We calculated the densities of 13 crystals of space group I4_1/amd with SevenNet-l3i5+D3(BJ), using SevenNet, and collected the results in the table below. The mean atomic mass is set by the formula alone, not by the calculations.

```
crystal  mean atomic mass (u)  density (g/cm³)
H2O                      6.00             1.62
ScPO4                   23.32             3.67
TiO2                    26.62             3.84
NaAlS2                  28.52             2.70
ZrSiO4                  30.55             4.55
ScAsO4                  30.65             4.32
GeO2                    34.88             5.43
ZrGeO4                  37.98             5.25
HfSiO4                  45.10             6.92
HfTiO4                  48.39             6.63
LiErO2                  51.55             7.02
NaLaS2                  56.51             3.83
NaBiS2                  74.02             5.40
```

The density is highest for LiErO2 (7.02 g/cm³) and lowest for H2O (1.62 g/cm³). Ordering the crystals by rising density puts them roughly in order of rising mean atomic mass too. GeO2 and NaLaS2 go against this. GeO2 has the higher density (5.43 g/cm³ against 3.83 g/cm³), yet its mean atomic mass is lower (34.88 u against 56.51 u). NaLaS2 has heavier atoms than GeO2, yet it is less dense. Its atoms just take up more space: 24.479 Å³ each for NaLaS2, 10.668 Å³ for GeO2. TiO2 and NaLaS2 are almost level in density, at 3.84 g/cm³ and 3.83 g/cm³. In mean atomic mass they are well apart, at 26.62 u and 56.51 u.